# Calculated Fermi velocity, density of states near the Fermi level and minimum optical phonon frequency for crystals that contain nickel

The values of Fermi velocity, density of states near the Fermi level and minimum optical phonon frequency below were calculated, not measured. They cover 12 crystals that contain nickel and were obtained with r2SCAN in the unnamed code.

| crystal | structure | mean Fermi velocity (×10⁵ m/s) | DOS within 0.2 eV of the Fermi level (states/eV per atom) | min. optical phonon at Γ (cm⁻¹) |
|---|---|---|---|---|
| CoNiS2 | R-3m | 2.264 | 0.62 | 119 |
| ThNi2 | P6/mmm | 3.003 | 1.10 | 93 |
| NiIrRu2 | P3m1 | 4.125 | 0.95 | 107 |
| NiIr3 | P4/mmm | 4.548 | 1.00 | 106 |
| NbAl2Ni | Heusler | 2.958 | 0.88 | 144 |
| NiCuRu | P3m1 | 3.269 | 1.07 | 111 |
| In2NiAg | F-43m | 8.659 | 0.32 | 56 |
| NiSn | NiAs type | 7.239 | 0.50 | 135 |
| NiPtSi | half-Heusler | 7.006 | 0.58 | 186 |
| NiCuAgSn | F-43m | 8.859 | 0.37 | 129 |
| NiCu2Hg | P4/mmm | 5.810 | 0.30 | 101 |
| InNi2Cu | I4/mmm | 6.828 | 0.35 | 147 |

As a tendency, a higher Fermi velocity goes with a lower density of states near the Fermi level. The tendency does not hold for NiIr3 and CoNiS2. NiIr3 has a higher Fermi velocity (4.548 ×10⁵ m/s vs. 2.264 ×10⁵ m/s). Its density of states near the Fermi level is nonetheless higher (1.00 states/eV per atom vs. 0.62 states/eV per atom). NiSn likewise runs against the tendency when compared with NiCu2Hg. The Fermi velocity of NiSn is 7.239 ×10⁵ m/s, which is higher than the 5.810 ×10⁵ m/s of NiCu2Hg. Its density of states near the Fermi level, however, is 0.50 states/eV per atom and thus higher than 0.30 states/eV per atom. The density of states near the Fermi level ranges from 0.30 states/eV per atom for NiCu2Hg to 1.10 states/eV per atom for ThNi2.